I ran SevenNet-l3i5 calculations in SevenNet on 13 crystals of four elements to get their mean nearest-neighbour distance and longitudinal speed of sound. The table gives the results.

| crystal | structure | mean nearest-neighbour distance (Å) | longitudinal speed of sound (km/s) |
|---|---|---|---|
| La2TeSO2 | Aem2 | 2.4572 | 4.24 |
| Ca4TeCI2 | C2/m | 2.7940 | 3.22 |
| ZrAlWC | P-3m1 | 2.3482 | 4.58 |
| AlGa5P5N | Cm | 2.2497 | 5.79 |
| Nb2VCN2 | I4mm | 2.1095 | 7.57 |
| Sc2V2CuIr | P4/mmm | 2.7102 | 4.49 |
| ScAlCdTe4 | I-4 | 2.7143 | 2.79 |
| KLaNb2O6 | P4/mmm | 2.1987 | 6.75 |
| Sc4Se2SO3 | C2 | 2.2612 | 5.73 |
| TaW3Si6Ge2 | C2/m | 2.6493 | 5.77 |
| Mg2Zn5CdO8 | Pm | 2.0099 | 5.86 |
| ScAlGa2O6 | R3 | 1.9417 | 7.79 |
| Y6AlGaN8 | C2/m | 2.3435 | 6.88 |

I see the mean nearest-neighbour distance and the longitudinal speed of sound moving in opposite directions in most cases: a crystal with a larger mean nearest-neighbour distance usually has a lower longitudinal speed of sound. An exception I find is TaW3Si6Ge2, whose mean nearest-neighbour distance (2.6493 Å) is larger than that of ZrAlWC (2.3482 Å) while its longitudinal speed of sound (5.77 km/s) is higher than that of ZrAlWC (4.58 km/s).